**Table of mean nearest-neighbour distance and Poisson's ratio for crystals of the Cu3Au type**

Here are 9 crystals of the Cu3Au type with their mean nearest-neighbour distance and Poisson's ratio, calculated with SevenNet-0 using SevenNet 0.13.0.

| crystal | mean nearest-neighbour distance (Å) | Poisson's ratio |
|---|---|---|
| NiAu3 | 2.8493 | 0.453 |
| YPb3 | 3.4589 | 0.427 |
| ThPt3 | 2.9990 | 0.400 |
| TiCu3 | 2.6142 | 0.391 |
| MnZn3 | 2.6929 | 0.380 |
| NiPt3 | 2.7410 | 0.375 |
| ScPd3 | 2.8387 | 0.372 |
| Co3Au | 2.6239 | 0.366 |
| Ni3Rh | 2.5554 | 0.354 |

- The highest Poisson's ratio belongs to NiAu3 (0.453), while Ni3Rh has the lowest (0.354).
- Crystals with a higher Poisson's ratio mostly have a larger mean nearest-neighbour distance as well, though not in every case.
- TiCu3 doesn't follow this. Its Poisson's ratio is higher than that of ScPd3 (0.391 against 0.372), yet its mean nearest-neighbour distance, 2.6142 Å, is smaller than the 2.8387 Å of ScPd3.